### Calculated density and volume per atom of crystals of space group P4/mmm

The table lists density and volume per atom for 8 crystals of space group P4/mmm, calculated with PBEsol+D3 in GPAW. Mean atomic masses are taken from the formulas, not from the calculations.

```
crystal,mean atomic mass (u),density (g/cm³),volume per atom (Å³)
CsKICl,83.6,3.123,44.448
K2SrH2Br2,46.8,2.546,30.524
AgAu,152.4,15.179,16.674
LaInN2,70.4,7.563,15.465
BaCaSn2O6,51.1,6.361,13.335
CaSn2PbO6,58.1,7.367,13.089
SrCaSn2O6,46.1,5.882,13.018
MgZnO2,30.4,5.381,9.388
```

Of all entries, CsKICl has the largest volume per atom, 44.448 Å³, and MgZnO2 the smallest volume per atom, 9.388 Å³. Crystals with a larger volume per atom tend to have a higher mean atomic mass. The tendency does not hold in every case. Compare K2SrH2Br2 and LaInN2: the former has the larger volume per atom (30.524 Å³ against 15.465 Å³), but its mean atomic mass is lower (46.8 u against 70.4 u). Mean volume per atom: 12.207 Å³ for the 4 crystals that contain oxygen, 26.778 Å³ for the rest.